### Computed band gap, bulk modulus and shear modulus of crystals of space group P-4m2

This log entry collects the band gap, bulk modulus and shear modulus of 7 crystals of space group P-4m2, calculated at the WC level in GPAW.

```
crystal  band gap (eV)  bulk modulus (GPa)  shear modulus (GPa)
GaBP2             0.19                 118                   80
Si3Ge             0.25                  88                   59
GaAlSb2           0.42                  54                   30
InAlSb2           0.53                  49                   25
AlInAs2           0.63                  65                   32
Al2SbAs           0.64                  62                   33
Mg2SeS            2.69                  53                   16
```

There is a general tendency for a higher bulk modulus to come with a higher shear modulus. Compared with Al2SbAs, AlInAs2 has a higher bulk modulus, 65 GPa against 62 GPa, and nevertheless a lower shear modulus, 32 GPa against 33 GPa.

Averaged over the 4 crystals that contain aluminium, the bulk modulus is 58 GPa. The remaining crystals average 86 GPa. Of all entries, GaBP2 comes out with the highest bulk modulus (118 GPa) and InAlSb2 with the lowest bulk modulus (49 GPa). Usually WC gives band gaps below the measured ones.